We use UPET to calculate, with PET-OMat-S, the maximum shift of a host atom and outward shift of the neighbours of 14 point defects in crystals that contain indium. The table collects the results.

| crystal | crystal structure | defect | max. shift of a host atom (Å) | mean outward shift of neighbours (Å) |
|---|---|---|---|---|
| AlGaIn2As4 | P-42m | In vacancy, cell of 31 atoms | 0.35 | -0.31 |
| AlGaIn2N4 | Cm | Al-on-In antisite (site 1 of 2), cell of 32 atoms | 0.21 | -0.19 |
| Al3In3As2P4 | Cm | Al-on-In antisite (next to 4 P), cell of 36 atoms | 0.15 | -0.15 |
| Sc2Al2InN5 | R-3m | Al-on-In antisite, cell of 40 atoms | 0.13 | -0.13 |
| In3Ni2 | P-3m1 | In vacancy (11-fold site), cell of 29 atoms | 0.33 | -0.09 |
| Sc2InN3 | P-3m1 | Sc-on-In antisite, cell of 36 atoms | 0.07 | -0.04 |
| GaIn3AsN3 | P3m1 | N vacancy (next to 3 Ga and 1 In), cell of 31 atoms | 0.36 | 0.01 |
| Al5In2As6P | Cm | P-on-Al antisite (site 1 of 5), cell of 28 atoms | 0.12 | 0.02 |
| AlInAs2 | P-4m2 | Al-on-As antisite, cell of 32 atoms | 0.15 | 0.04 |
| ScAl2InN4 | P2/m | In-on-Al antisite (site 1 of 2), cell of 32 atoms | 0.13 | 0.13 |
| GaIn3As3P | R3m | In-on-P antisite, cell of 32 atoms | 0.22 | 0.17 |
| Ga4InSbP4 | R3m | In-on-P antisite (site 2 of 4), cell of 30 atoms | 0.20 | 0.19 |
| AlIn3N4 | P3m1 | In vacancy (site 1 of 3), cell of 31 atoms | 0.22 | 0.19 |
| AlInSbP | Pmm2 | Sb-on-Al antisite, cell of 32 atoms | 0.42 | 0.25 |

The maximum shift of a host atom is largest for the Sb-on-Al antisite in AlInSbP and smallest for the Sc-on-In antisite in Sc2InN3: 0.42 Å against 0.07 Å. Across the table, the maximum shift of a host atom and the outward shift of the neighbours vary without a clear pattern between them. Splitting the table, we find a mean maximum shift of a host atom of 0.11 Å among the 3 crystals that contain scandium and 0.25 Å among the remaining ones.